**Computed density, minimum direct gap and electronic permittivity for crystals that contain potassium**

The table below lists the density, minimum direct gap and electronic permittivity of 7 crystals that contain potassium, all calculated with PBEsol in the unnamed plane-wave code.

| crystal | structure | density (g/cm³) | minimum direct gap (eV) | electronic relative permittivity |
|---|---|---|---|---|
| KLaZnH6 | P3m1 | 4.3 | 1.50 | 6.9 |
| KNaNb2O6 | R3m | 4.5 | 2.22 | 5.4 |
| CsKNb2O6 | R3m | 5.5 | 2.63 | 5.2 |
| KScHf2O6 | I-42m | 7.1 | 3.29 | 4.9 |
| KNbO3 | R-3 | 4.0 | 4.04 | 3.9 |
| KSrCO3F | P-6m2 | 3.1 | 4.19 | 2.4 |
| RbKAl2F8 | Cmmm | 3.4 | 7.14 | 2.1 |

Here the electronic permittivity and the minimum direct gap put the crystals in opposite orders, from first to last. The electronic permittivity ranges from 2.1 for RbKAl2F8 up to 6.9 for KLaZnH6.